The table below contains 7 crystals that contain tungsten, together with their minimum optical phonon frequency, maximum zone-centre phonon frequency without LO shift and volume per atom as calculated in UPET 0.3.1 with PET-OMAD-S+D3(BJ). The mean atomic mass follows from the chemical formula alone and is not a result of the calculations.

| crystal | structure | min. optical phonon at Γ (cm⁻¹) | mean atomic mass (u) | max. phonon at Γ, no LO shift (cm⁻¹) | volume per atom (Å³) |
|---|---|---|---|---|---|
| W4Te3Se5 | P3m1 | 20 | 126.1 | 300 | 20.3 |
| WS2 | P6_3/mmc | 34 | 82.7 | 439 | 16.5 |
| LiInW2O8 | P2 | 85 | 51.5 | 903 | 11.4 |
| HfWO5 | I4mm | −175 | 63.2 | 1031 | 19.0 |
| NaInW2O8 | P2 | 84 | 52.8 | 904 | 11.9 |
| W2Te3Se | P3m1 | 31 | 138.2 | 279 | 21.9 |
| WSnO5 | I4mm | −158 | 54.6 | 1023 | 18.4 |

On the whole, a higher mean atomic mass goes together with a larger volume per atom in this table. The tendency does not hold for every pair. For WS2, the mean atomic mass is higher than for HfWO5 (82.7 u and 63.2 u), but the volume per atom is smaller (16.5 Å³ and 19.0 Å³). The largest volume per atom in the table belongs to W2Te3Se, at 21.9 Å³, and the smallest to LiInW2O8, at 11.4 Å³. Among the crystals listed, 4 contain oxygen. Their mean volume per atom is 15.2 Å³, compared with 19.6 Å³ for the rest. A remark on the table: any negative phonon frequency represents an imaginary one. The structure in question is therefore not stable as given.